Calculated mean nearest-neighbour distance, formation energy and density of crystals that contain oxygen

For 13 crystals that contain oxygen, the mean nearest-neighbour distance, formation energy and density were calculated with r2SCAN+rVV10 in the unnamed code and are given in the table. Mean atomic mass comes from the formula alone, not from the calculations.

```
crystal            structure  mean nearest-neighbour distance (Å)  formation energy (eV/atom)  density (g/cm³)  mean atomic mass (u)
HfPbO3      cubic perovskite                               2.2308                      −2.778           10.296                 86.74
BaGe2PbO6             P4/mmm                               2.0848                      −1.983            8.412                 58.58
CdCuPb2O4               I4mm                               2.1302                      −0.956            8.167                 81.79
SrTa2O6                P-31m                               2.0466                      −3.291            7.083                 60.61
WO3                   P4/nmm                               1.8179                      −2.322            6.956                 57.96
Ba2CaWO6                I4/m                               2.1360                      −3.138            6.734                 59.46
TiZn2GeO6                 R3                               1.8946                      −2.235            5.899                 34.73
K2Ge2Pb2O7               P-3                               1.9768                      −1.799            5.565                 57.68
TiZnO3                   R-3                               1.8979                      −2.712            5.242                 32.25
SnTeO4                  Pnma                               1.8835                      −1.001            5.109                 51.72
MgZn2Ge3O6              P3m1                               1.9684                      −1.346            4.425                 39.08
Li2Nb4O11               C2/m                               1.8359                      −2.775            4.188                 33.03
Li4ZrCO6                  C2                               1.6886                      −2.368            2.947                 18.92
```

Mean nearest-neighbour distance and mean atomic mass tend to rise together in this table. The tendency fails for TiZnO3 and WO3. Although TiZnO3 has the larger mean nearest-neighbour distance (1.8979 Å against 1.8179 Å), its mean atomic mass is lower (32.25 u against 57.96 u).